I run HSE06 calculations in the unnamed code for 9 crystals that contain lutetium, and the table shows the resulting minimum direct gaps. For the structures, I rely on relaxations done with PBE before the present calculations. The mean atomic mass is not a calculated result. It follows from the formula alone.

| crystal | mean atomic mass (u) | minimum direct gap (eV) |
|---|---|---|
| LuB3O6 (C2) | 30 | 6.9 |
| LuScAl2O6 (P-3m1) | 37 | 5.8 |
| LuYAl2O6 (P4/mmm) | 41 | 5.2 |
| CsLuTi2O6 (Amm2) | 50 | 4.8 |
| RbLuTi2O6 (Amm2) | 45 | 4.5 |
| NaLuTi2O6 (Amm2) | 39 | 4.5 |
| LuScO3 (I4/mcm) | 54 | 4.3 |
| LaLuO3 (I4/mcm) | 72 | 4.1 |
| RbKLu2S4 (C2/m) | 75 | 3.4 |

RbKLu2S4 has the smallest minimum direct gap, 3.4 eV, and LuB3O6 the largest, 6.9 eV. On the whole, the minimum direct gap falls as the mean atomic mass rises: where the mean atomic mass is higher, the minimum direct gap tends to be smaller. Compare CsLuTi2O6 with NaLuTi2O6. The mean atomic mass is 50 u for CsLuTi2O6 and 39 u for NaLuTi2O6. The minimum direct gap is 4.8 eV and 4.5 eV. So CsLuTi2O6 has the higher mean atomic mass and yet the larger minimum direct gap.